## Films with (001) faces: ionisation energy, minimum direct gap and electron affinity

The table lists the ionisation energy, minimum direct gap and electron affinity of 17 films with (001) faces. All values were calculated with LDA in CP2K.

```
crystal,crystal structure,film,ionisation energy (eV),minimum direct gap (eV),electron affinity (eV)
AlN(001),rock salt,8.1 Å,5.0,3.7,1.261
MgO(001),rock salt,10.4 Å,5.5,4.0,1.551
CsI(001),–,"8 Å, Cs at the surface",5.6,3.9,1.736
MgF2(001),rutile,7.7 Å,7.9,5.8,2.078
KI(001),–,"8 Å, K at the surface",5.8,3.6,2.257
Al2Ge2O7(001),C2/c,4.6 Å,6.7,3.5,3.213
ZrTiO4(001),P2/c,5.2 Å,6.3,2.9,3.420
YN(001),–,"7 Å, Y at the surface",3.6,0.2,3.433
Si(001),diamond,"5.4 Å, H-capped",5.4,2.0,3.466
Ge2Sn(001),C2/m,"5.4 Å, H-capped",4.7,1.2,3.530
SiGe(001),Pmma,"16.5 Å, H-capped",4.4,0.8,3.616
PbS(001),rock salt,17.5 Å,4.6,0.8,3.778
TiO2(001),–,"14 Å, O at the surface",6.7,2.7,4.319
CaMoO4(001),I4_1/a,8.3 Å,7.7,3.3,4.391
CdBiS2Cl(001),Pnma,12.5 Å,5.3,0.9,4.409
Ge2PbSe3(001),–,"9 Å, Ge at the surface",5.4,0.6,4.787
Ti2SeO3(001),–,"9 Å, Se at the surface",6.7,1.8,5.147
```

There is an inverse trend between the electron affinity and the minimum direct gap. Crystals with a larger electron affinity mostly show a smaller minimum direct gap. An exception is CaMoO4(001). Its electron affinity of 4.391 eV is larger than the 3.433 eV of YN(001). Its minimum direct gap of 3.3 eV is larger than the 0.2 eV of YN(001). The minimum direct gap is largest for MgF2(001), at 5.8 eV. It is smallest for YN(001), at 0.2 eV.